The table below lists the elastic constant C33 and Young's modulus of 10 crystals that contain tin, calculated with PBEsol in GPAW 26.7.0.

```
crystal     structure  C33 (GPa)  Young's modulus (GPa)
Si7Sn           I-42m      138.8                    134
Sn2SeO3          R-3m      158.5                    110
SnSiO4         I4_1md      569.4                    262
Be2SiSnAs4        I-4      120.5                    120
Cs2SnPbI6      P4/mmm       44.2                     21
RbSn2AsBr2      P-6m2       62.2                     33
CsSnBrCl2      P4/mmm       55.9                     27
SiSn             R-3m      125.0                     94
Ir3Sn2S2         R-3m      238.8                    171
SiSn           P6_3mc      131.8                     96
```

The elastic constant C33 ranges from 44.2 GPa for Cs2SnPbI6 to 569.4 GPa for SnSiO4. A higher Young's modulus generally goes together with a higher elastic constant C33 in this table. Comparing Be2SiSnAs4 with SiSn (P6_3mc) gives a counterexample. The Young's modulus is higher for Be2SiSnAs4 (120 GPa against 96 GPa), while the elastic constant C33 is lower (120.5 GPa against 131.8 GPa).